## Calculated volume per atom and elastic constant C33 of crystals of the CdI2 type

The following table contains calculated values of volume per atom and elastic constant C33 for 6 crystals of the CdI2 type. The calculations were carried out in GPAW with r2SCAN+D3(BJ).

```
crystal  volume per atom (Å³)  C33 (GPa)
HfTe2                  30.566      34.69
ZrTe2                  30.487      38.16
ZrSe2                  25.383      40.46
ZrS2                   22.596      40.55
TaS2                   19.288      51.08
TiS2                   18.971      47.08
```

The elastic constant C33 ranges from 34.69 GPa for HfTe2 to 51.08 GPa for TaS2. It can be seen that volume per atom and elastic constant C33 mostly run in opposite directions: the crystals with a larger volume per atom usually have a lower elastic constant C33. The trend does not hold everywhere. Compared with TiS2, TaS2 has a larger volume per atom (19.288 Å³ against 18.971 Å³), but its elastic constant C33 is higher (51.08 GPa against 47.08 GPa). When the mean elastic constant C33 is taken separately, 46.24 GPa is obtained for the 3 crystals that contain sulfur and 37.77 GPa for the others. A single element is replaced by the next one down its group in the series ZrS2 40.55 GPa, ZrSe2 40.46 GPa, ZrTe2 38.16 GPa. At each step, the elastic constant C33 falls.